Calculated ionisation energy, electron affinity and minimum direct gap of films with (100) faces

For 10 films with (100) faces, the ionisation energy, electron affinity and minimum direct gap were calculated with PBE0@PBE using GPAW 26.7.0 and are given below. The geometries were taken from an earlier relaxation with PBE.

```
crystal         crystal structure    film  ionisation energy (eV)  electron affinity (eV)  minimum direct gap (eV)
Na4ZrCO6(100)                  C2   4.7 Å                    5.78                     1.1                      4.9
SiO2(100)                P4_12_12   7.6 Å                    9.80                     1.5                      8.3
Al2O3(100)                   C2/m  11.6 Å                    8.70                     1.9                      7.0
HfO2(100)                  Pca2_1   7.9 Å                    8.71                     2.1                      6.6
AlGaO3(100)                  C2/m  11.8 Å                    8.57                     3.1                      5.5
AlIn2As3(100)               I-4m2   8.5 Å                    5.72                     3.5                      2.2
Al2SeS(100)                Pmn2_1   7.5 Å                    6.77                     3.8                      3.1
MgZnF4(100)                  Cmmm  10.1 Å                   11.08                     3.8                      7.4
Al3Ga2As5(100)               Imm2   6.1 Å                    5.98                     4.4                      1.8
GeSnO4(100)               P-42_1m   9.3 Å                    9.72                     6.0                      3.7
```

The minimum direct gap ranges from 1.8 eV for Al3Ga2As5(100) to 8.3 eV for SiO2(100). In most cases, the minimum direct gap is larger where the ionisation energy is higher. An exception is formed by Al2SeS(100) and Na4ZrCO6(100): Al2SeS(100) has the higher ionisation energy (6.77 eV against 5.78 eV), yet its minimum direct gap is smaller (3.1 eV against 4.9 eV). The mean minimum direct gap is 6.0 eV among the 6 crystals that contain oxygen and 3.6 eV among the others.